### Crystals that contain phosphorus: density, band gap and mean nearest-neighbour distance

We calculated density, band gap and mean nearest-neighbour distance for 9 crystals that contain phosphorus with PBE+D3. CP2K 2026.2 was used for all runs. The results are listed below.

<table>
<tr><th>crystal</th><th>structure</th><th>density (g/cm³)</th><th>band gap (eV)</th><th>mean nearest-neighbour distance (Å)</th></tr>
<tr><td>In2SbP</td><td>P-4m2</td><td>5.149</td><td>0.00</td><td>2.67</td></tr>
<tr><td>Ga6InSb5P2</td><td>R3m</td><td>5.117</td><td>0.00</td><td>2.58</td></tr>
<tr><td>Al2SbP</td><td>P-4m2</td><td>3.459</td><td>0.62</td><td>2.48</td></tr>
<tr><td>Al3SbP2</td><td>I-4m2</td><td>3.137</td><td>1.09</td><td>2.44</td></tr>
<tr><td>Al2GaAs2P</td><td>I-4m2</td><td>3.765</td><td>1.34</td><td>2.43</td></tr>
<tr><td>AlInP2</td><td>P-4m2</td><td>3.669</td><td>1.65</td><td>2.43</td></tr>
<tr><td>AlB5P6</td><td>P-62m</td><td>2.153</td><td>0.51</td><td>1.90</td></tr>
<tr><td>P4S3O3</td><td>C2</td><td>2.302</td><td>2.03</td><td>1.82</td></tr>
<tr><td>SbPF10</td><td>P-1</td><td>3.281</td><td>3.55</td><td>1.75</td></tr>
</table>

The mean nearest-neighbour distance ranges from 1.75 Å for SbPF10 to 2.67 Å for In2SbP. In most cases, the crystal with the larger mean nearest-neighbour distance has the smaller band gap. Al3SbP2 and AlB5P6 go against this tendency. Al3SbP2 has the larger mean nearest-neighbour distance of the two (2.44 Å against 1.90 Å). Yet its band gap is larger: 1.09 eV against 0.51 eV.